# Computed elastic constant C12, band gap and Debye temperature for crystals of space group P2_13

This table covers 10 crystals of space group P2_13. For each crystal it gives the elastic constant C12, band gap and Debye temperature. The values come from calculations with r2SCAN in VASP.

```
crystal  C12 (GPa)  band gap (eV)  elastic Debye temperature (K)
IrSbTe        61.0           0.91                         333.67
IrSbSe        68.0           1.46                         351.06
IrSbS         70.0           1.70                         383.12
FeSi         143.9           0.32                         758.10
AlPt         146.6           0.00                         351.70
CoSi         161.0           0.00                         666.01
RuSi         172.8           0.29                         521.28
NiSi         186.9           0.00                         401.03
RhSi         188.9           0.00                         477.70
IrSi         210.2           0.00                         370.60
```

3 crystals in the table contain antimony. Their mean band gap is 1.36 eV. The mean for the others is 0.09 eV. As a rule, a larger band gap goes with a lower elastic constant C12 in this table. Not every pair follows the trend. For IrSbS, the band gap is 1.70 eV and the elastic constant C12 is 70.0 GPa. For IrSbTe, they are 0.91 eV and 61.0 GPa. So IrSbS has the larger band gap but the higher elastic constant C12.